## Computed maximum shift of a host atom, density of states near the Fermi level and outward shift of the neighbours of point defects in crystals that contain carbon

The values in this table are maximum shift of a host atom, density of states near the Fermi level and outward shift of the neighbours for 20 point defects in crystals that contain carbon, calculated in VASP at the LDA level.

| crystal | crystal structure | defect | max. shift of a host atom (Å) | DOS within 0.4 eV of the Fermi level (states/eV per atom) | mean outward shift of neighbours (Å) |
|---|---|---|---|---|---|
| Si2GeC | R3m | Ge vacancy, cell of 27 atoms | 0.509 | 0.2 | -0.353 |
| Si5Ge2C3 | R3m | C-on-Si antisite (site 5 of 5), cell of 30 atoms | 0.253 | 0.2 | -0.235 |
| TaNbVC3 | P3m1 | V-on-Nb antisite, cell of 24 atoms | 0.110 | 0.4 | -0.050 |
| LaB4C2 | P4/mmm | B vacancy, cell of 27 atoms | 0.111 | 0.3 | -0.040 |
| HfAl2W3C2 | P3m1 | W-on-Hf antisite, cell of 32 atoms | 0.099 | 0.5 | -0.030 |
| Ta3Nb2C5 | C2/m | Ta-on-Nb antisite, cell of 30 atoms | 0.013 | 0.3 | -0.012 |
| VBC | P-6m2 | C vacancy, cell of 35 atoms | 0.176 | 0.6 | 0.003 |
| TaNbC2 | P-6m2 | Nb-on-Ta antisite, cell of 32 atoms | 0.013 | 0.4 | 0.010 |
| Nb3CN2 | R32 | C vacancy, cell of 23 atoms | 0.022 | 0.3 | 0.016 |
| ZrNbCN | R3m | Zr-on-Nb antisite, cell of 28 atoms | 0.034 | 0.3 | 0.029 |
| Hf2TiAlC4 | Pmmm | Hf-on-Ti antisite, cell of 32 atoms | 0.065 | 0.3 | 0.058 |
| Hf3TiC4 | R-3m | C vacancy (next to 6 Hf), cell of 31 atoms | 0.068 | 0.2 | 0.064 |
| Ti3CN2 | P2_1/m | Ti vacancy (next to 2 C and 4 N), cell of 23 atoms | 0.084 | 0.2 | 0.064 |
| ZrHfAl4C5 | R3m | Hf-on-Al antisite (site 1 of 4), cell of 33 atoms | 0.183 | 0.1 | 0.072 |
| HfC | rock salt | C vacancy, cell of 31 atoms | 0.073 | 0.2 | 0.073 |
| HfTiC2 | R-3m | C vacancy, cell of 27 atoms | 0.124 | 0.2 | 0.087 |
| NbSiC2 | P3m1 | Nb vacancy (site 1 of 2), cell of 31 atoms | 0.110 | 0.2 | 0.093 |
| Ti2CN | R-3m | C vacancy, cell of 27 atoms | 0.105 | 0.3 | 0.102 |
| ScZr2C3 | I4/mmm | C vacancy (next to 4 Sc and 2 Zr), cell of 29 atoms | 0.145 | 0.3 | 0.133 |
| HfMoCN | P3m1 | Mo vacancy, cell of 35 atoms | 0.671 | 0.4 | 0.187 |

The largest outward shift of the neighbours in the table belongs to the Mo vacancy in HfMoCN (0.187 Å), and the smallest to the Ge vacancy in Si2GeC (-0.353 Å). For these crystals, knowing the density of states near the Fermi level does not help much in guessing the outward shift of the neighbours. Among the crystals, 3 contain silicon. Their average outward shift of the neighbours is -0.165 Å, against 0.045 Å for the rest of the table.